Films with (11-20) faces, calculated ionisation energy, electron affinity, surface energy and band gap

Calculations with PBEsol in VASP gave ionisation energy, electron affinity, surface energy and band gap for 18 films with (11-20) faces, as tabulated below.

| crystal | crystal structure | film | ionisation energy (eV) | electron affinity (eV) | surface energy (J/m²) | band gap (eV) |
|---|---|---|---|---|---|---|
| CaHfO2F2(11-20) | R3m | 5.5 Å | 7.212 | 2.62 | 0.744 | 4.6 |
| Li2NbSbO6(11-20) | R-3 | 7.7 Å | 7.067 | 4.98 | 1.357 | 2.1 |
| Be4CdSe2S3(11-20) | R3m | 5.4 Å | 6.206 | 3.90 | 0.487 | 2.3 |
| KIO3(11-20) | R3m | 12.3 Å | 5.970 | 3.22 | 0.188 | 2.7 |
| ScZnAlO4(11-20) | R3m | 8.0 Å | 5.889 | 2.83 | 1.234 | 3.1 |
| ZnHgSeS(11-20) | R3m | 4.1 Å | 5.717 | 3.99 | 0.247 | 1.7 |
| Zn4CdSe5(11-20) | R3m | 6.1 Å | 5.671 | 3.87 | 0.400 | 1.8 |
| MgZn2Te3(11-20) | P3m1 | 4.4 Å | 5.575 | 3.04 | 0.279 | 2.5 |
| Zn4TeS3(11-20) | P3m1 | 7.8 Å | 5.534 | 3.52 | 0.313 | 2.0 |
| Al2Ga3P5(11-20) | R3m | 5.8 Å | 5.517 | 5.16 | 0.977 | 0.4 |
| ZnCdTe2(11-20) | P3m1 | 6.6 Å | 5.468 | 3.55 | 0.257 | 1.9 |
| AlGaInP3(11-20) | P3m1 | 9.9 Å | 5.394 | 4.43 | 0.786 | 1.0 |
| Zn2CdTe2Se(11-20) | P3m1 | 8.5 Å | 5.379 | 3.78 | 0.228 | 1.6 |
| Al2InBP4(11-20) | P3m1 | 7.5 Å | 5.319 | 4.02 | 0.449 | 1.3 |
| AlGa2InSb4(11-20) | P3m1 | 4.4 Å | 5.165 | 3.84 | 0.426 | 1.3 |
| Si2GeC(11-20) | P6_3mc | 6.9 Å | 4.566 | 4.17 | 0.476 | 0.4 |
| LiYS2(11-20) | R-3m | 5.8 Å | 4.447 | 3.24 | 1.099 | 1.2 |
| GeSn2C(11-20) | R3m | 5.9 Å | 4.382 | 4.21 | 0.413 | 0.2 |

The table shows a tendency for band gap to be larger where ionisation energy is higher. Al2Ga3P5(11-20) and Al2InBP4(11-20) do not fit this pattern. Ionisation energy is higher for Al2Ga3P5(11-20) (5.517 eV against 5.319 eV), while its band gap is smaller (0.4 eV against 1.3 eV). The same deviation appears for Li2NbSbO6(11-20) and ScZnAlO4(11-20). With 7.067 eV against 5.889 eV, the ionisation energy of Li2NbSbO6(11-20) is higher. Its band gap, 2.1 eV, is nevertheless smaller than that of ScZnAlO4(11-20), 3.1 eV. CaHfO2F2(11-20) has the largest band gap, 4.6 eV, and GeSn2C(11-20) the smallest, 0.2 eV.